Calculated values of ionisation energy and minimum direct gap for films with (010) faces

Using HSE06@PBE in GPAW, we calculate the ionisation energy and minimum direct gap for each of 7 films with (010) faces. The table shows the values. The crystal structures come from an earlier relaxation with r2SCAN.

| crystal | crystal structure | film | ionisation energy (eV) | minimum direct gap (eV) |
|---|---|---|---|---|
| PbF2(010) | Pnma | 9.6 Å | 7.136 | 5.6 |
| BaCSNCl(010) | P2_1/m | 7.0 Å | 6.129 | 5.1 |
| SiO2(010) | Cc | 13.1 Å | 7.707 | 3.7 |
| InI(010) | Cmcm | 12.4 Å | 4.988 | 2.3 |
| ZnCdHgTe3(010) | Imm2 | 6.7 Å | 5.481 | 1.9 |
| GaIn2AsP2(010) | Imm2 | 6.1 Å | 5.279 | 1.4 |
| SiGe3(010) | Imm2 | 19.6 Å, H-capped | 4.434 | 0.9 |

The ionisation energy tends to rise with the minimum direct gap: where the minimum direct gap is larger, the ionisation energy is mostly higher too. PbF2(010) and SiO2(010) go against this tendency. The minimum direct gap of PbF2(010) is larger (5.6 eV against 3.7 eV), yet its ionisation energy is lower (7.136 eV against 7.707 eV). Of all entries, PbF2(010) shows the largest minimum direct gap (5.6 eV) and SiGe3(010) the smallest minimum direct gap (0.9 eV).